### Values of Fermi velocity, maximum atomic spin moment and degree of spin polarisation near the Fermi level in crystals of two elements

For 13 crystals of two elements, the Fermi velocity, maximum atomic spin moment and degree of spin polarisation near the Fermi level given below were calculated with r2SCAN using Quantum ESPRESSO. Before these calculations, the structures had been relaxed using PBE.

| crystal | mean Fermi velocity (×10⁵ m/s) | max. spin moment of an atom (μB) | degree of spin polarisation (%) |
|---|---|---|---|
| FeCo (CsCl type) | 7.766 | 3.2 | 13.21 |
| CoAg (WC type) | 5.442 | 2.1 | 50.99 |
| FeNi (P4/mmm) | 5.349 | 3.1 | 58.32 |
| CoRu (CsCl type) | 5.113 | 2.3 | 61.01 |
| FeSi (zinc blende) | 4.872 | 2.5 | 48.03 |
| MnAl (P4/mmm) | 4.537 | 3.2 | 38.58 |
| AlCo (R-3m) | 4.025 | 1.5 | 49.05 |
| FeB (Cmcm) | 3.955 | 2.2 | 47.07 |
| CoRu (P-3m1) | 3.709 | 2.0 | 19.99 |
| NiPd (P4/mmm) | 3.023 | 0.9 | 82.39 |
| Ni3Pd (Cmmm) | 2.672 | 0.9 | 79.67 |
| TiS (zinc blende) | 2.134 | 1.1 | 59.31 |
| VSi (zinc blende) | 1.468 | 1.1 | 91.66 |

The Fermi velocity is highest for FeCo, with 7.766 ×10⁵ m/s, and lowest for VSi, with 1.468 ×10⁵ m/s. The maximum atomic spin moment and the Fermi velocity tend to rise together in this table.

Take MnAl and CoAg. The maximum atomic spin moment of MnAl is larger, 3.2 μB against 2.1 μB, but its Fermi velocity, 4.537 ×10⁵ m/s, is lower than that of CoAg, 5.442 ×10⁵ m/s. The mean Fermi velocity is 5.486 ×10⁵ m/s for the 4 crystals that contain iron and 3.569 ×10⁵ m/s for all other crystals in the table.